# Calculated minimum optical phonon frequency and shear modulus for crystals that contain oxygen

The table lists minimum optical phonon frequency and shear modulus for 18 crystals that contain oxygen. All values are calculated with MACE-MPA-0 in MACE.

```
crystal             min. optical phonon at Γ (cm⁻¹)  shear modulus (GPa)
GeO2 (P4_2/mnm)                               159.7                129.6
MgHfAl2O6 (P4/mmm)                           -199.7                118.6
SnSiO4 (P2_12_12)                             161.2                118.2
Cs2TaNbO6 (P4/mmm)                           -340.5                106.1
HfWO4 (P4/mmm)                                -38.3                 97.6
Sr2TiSnO6 (P4/mmm)                           -212.1                 92.8
TiTa2NbO8 (Cmmm)                               89.5                 82.3
Hf3WO8 (C2/m)                                  79.8                 78.4
SrMgO2 (P4/mmm)                              -226.1                 70.2
Ba2GePbO6 (P4/mmm)                           -263.9                 69.6
AlGaCO (R3m)                                  132.9                 54.0
Ba3Ta2PbO9 (P-3m1)                           -101.1                 47.9
La2ZrTiO7 (Cmc2_1)                             43.5                 44.3
CaLa2NbO6 (P2_1/c)                             60.8                 44.1
LaScTa2O8 (P2)                                 76.0                 42.5
LaScRu2O6 (R3)                                100.2                 32.8
Y4BiAsO4 (C2/m)                                25.3                 28.1
La2TiFeO6 (Amm2)                               31.1                 14.4
```

Minimum optical phonon frequency and shear modulus show no clear relation in this table.

In this table, a negative phonon frequency stands for an imaginary one, which shows that the structure is unstable as given.